Entries: 7 crystals of space group Fmmm that contain oxygen. Columns: formation energy, lattice parameter a and density, as calculated with PBEsol in Quantum ESPRESSO. Unlike the other columns, the mean atomic mass needs no calculation: the formula fixes it.

```
crystal,mean atomic mass (u),formation energy (eV/atom),a (Å),density (g/cm³)
Ba2Hf2S3O3,77.6,-2.61,8.147,6.707
LaTaN2O,72.8,-2.08,7.857,9.354
TaSbN2O,69.3,-0.87,7.705,8.953
TiTaN2O,54.6,-1.35,7.385,8.025
Ta3SbO8F4,54.3,-2.55,7.870,6.032
TaAlN2O,50.4,-0.99,7.587,7.081
TaSb3O8F4,46.9,-1.77,7.874,5.259
```

Crystals with a larger lattice parameter a mostly have a lower formation energy. TaSbN2O and TiTaN2O run against this: TaSbN2O has the larger lattice parameter a (7.705 Å against 7.385 Å), yet its formation energy is higher, −0.87 eV/atom against −1.35 eV/atom. The 4 crystals that contain nitrogen have a mean lattice parameter a of 7.633 Å. The others average 7.964 Å.